In SevenNet, with SevenNet-l3i5, the longitudinal speed of sound, Debye temperature, elastic constant C44 and mean nearest-neighbour distance were calculated for 10 crystals that contain aluminium, and the table reports the results.

```
crystal        structure  longitudinal speed of sound (km/s)  elastic Debye temperature (K)  C44 (GPa)  mean nearest-neighbour distance (Å)
Sc3Al4GaO12           R3                                 8.7                          741.5       94.7                                 1.92
LuAl2GaO6             R3                                 6.8                          561.9       79.7                                 1.93
YAlGa2O6              R3                                 6.8                          530.7       63.6                                 1.97
Al3NiIrRu           P4mm                                 5.5                          363.9       57.5                                 2.56
ScAlN2              P3m1                                 8.4                          616.3       55.5                                 1.95
Al7Co4Rh3           P3m1                                 5.8                          376.7       47.3                                 2.47
La2YAlO6             R-3                                 5.9                          413.2       42.9                                 2.07
AlNiAg               R3m                                 4.7                          265.6       34.8                                 2.51
SrAl2        cubic Laves                                 4.8                          297.0       20.2                                 3.10
TiAlAs2            P-4m2                                 4.7                          214.7       15.4                                 2.50
```

Of all entries, Sc3Al4GaO12 shows the highest Debye temperature and TiAlAs2 the lowest, with 741.5 K and 214.7 K respectively. The longitudinal speed of sound and the Debye temperature tend to rise together: crystals with a higher longitudinal speed of sound mostly show a higher Debye temperature.